# Crystals that contain copper: mean nearest-neighbour distance and density

Calculated values, PET-OMat-S in UPET: mean nearest-neighbour distance and density for 13 crystals that contain copper, one row per crystal. I took the mean atomic mass from the formula, not from the calculations. I should keep in mind that some of these crystals are only hypothetical. The calculations say nothing about whether they can be made.

| crystal | structure | mean nearest-neighbour distance (Å) | density (g/cm³) | mean atomic mass (u) |
|---|---|---|---|---|
| MnCuGe2O6 | R3 | 1.93 | 5.6 | 35.97 |
| Al2Cu | P2/m | 2.62 | 4.5 | 39.17 |
| ZnCuO2 | P3m1 | 1.97 | 5.5 | 40.23 |
| Li2CuW2O8 | P-1 | 1.91 | 6.4 | 44.08 |
| Al2CoCu | P4/mmm | 2.50 | 5.9 | 44.11 |
| Mn6AlCuC2 | P4/mmm | 2.06 | 6.6 | 44.42 |
| CrCuSnS4 | Imma | 2.37 | 4.5 | 51.78 |
| Ga2Cu | CdI2 type | 2.58 | 7.1 | 67.66 |
| Al4CuRh5 | P4/mmm | 2.56 | 8.5 | 68.60 |
| GaCu6Sb | Pmm2 | 2.60 | 8.7 | 71.59 |
| Fe4NiCu2Pt | Amm2 | 2.54 | 10.2 | 75.53 |
| CuRh | WC type | 2.65 | 10.5 | 83.23 |
| Cu2Pb | I4/mmm | 2.67 | 10.4 | 111.43 |

- On the whole the mean nearest-neighbour distance goes up with the mean atomic mass, with some exceptions.
- CrCuSnS4 and Al2Cu do not fit the trend: mean atomic mass 51.78 u against 39.17 u, yet mean nearest-neighbour distance 2.37 Å against 2.62 Å, so the mean nearest-neighbour distance of CrCuSnS4 is smaller.
- I get the smallest mean nearest-neighbour distance for Li2CuW2O8 (1.91 Å) and the largest mean nearest-neighbour distance for Cu2Pb (2.67 Å).
- For Li2CuW2O8 and Al2CoCu the mean atomic mass is almost the same (44.08 u, 44.11 u). The mean nearest-neighbour distance is not: 1.91 Å for Li2CuW2O8, 2.50 Å for Al2CoCu.